For 16 crystals that contain niobium, the Poisson's ratio, elastic constant C13 and volume per atom were calculated with MACE-MPA-0 using MACE. The results are given below. Whether every crystal listed here can be synthesized is not shown by calculations of this kind. Some are known only as hypothetical structures.

\begin{tabular}{lrrrr}
\hline
crystal & structure & Poisson's ratio & C13 (GPa) & volume per atom (Å³) \\
\hline
NbSi2 & P6\_222 & 0.2533 & 155 & 14.7 \\
TaNbAsP & P3m1 & 0.2563 & 132 & 16.3 \\
NbPO5 & P4/nmm & 0.2577 & 42 & 12.8 \\
HfNbCN & P3m1 & 0.2591 & 137 & 11.6 \\
Ti2NbVN4 & R3m & 0.2898 & 200 & 9.7 \\
TiNbAl3Co3 & R-3m & 0.3049 & 78 & 13.6 \\
NbWSiC & P4/mmm & 0.3058 & 31 & 13.4 \\
Ta2NbCo9 & R3m & 0.3120 & 145 & 12.2 \\
Cs3NbO8 & I-42m & 0.3256 & 18 & 20.0 \\
HfNbO4 & P4/mmm & 0.3472 & 135 & 10.8 \\
ZrNbPb2O6 & P4/m & 0.3484 & 113 & 14.2 \\
TiNb2SiC4 & P3m1 & 0.3659 & 124 & 13.0 \\
NbRu & P4/mmm & 0.3688 & 143 & 16.0 \\
TiNbN2 & P3m1 & 0.3845 & 180 & 12.4 \\
Ta3Nb3C2S4 & P-3m1 & 0.3873 & 130 & 14.5 \\
NbAl2Ni & I-4m2 & 0.3912 & 105 & 14.9 \\
\hline
\end{tabular}

Of the crystals listed, NbAl2Ni has the highest Poisson's ratio (0.3912) and NbSi2 the lowest Poisson's ratio (0.2533). In these data, the volume per atom gives no clear indication of the Poisson's ratio. Although TaNbAsP and NbRu differ little in volume per atom, with 16.3 Å³ and 16.0 Å³, the Poisson's ratio is 0.2563 for TaNbAsP and 0.3688 for NbRu.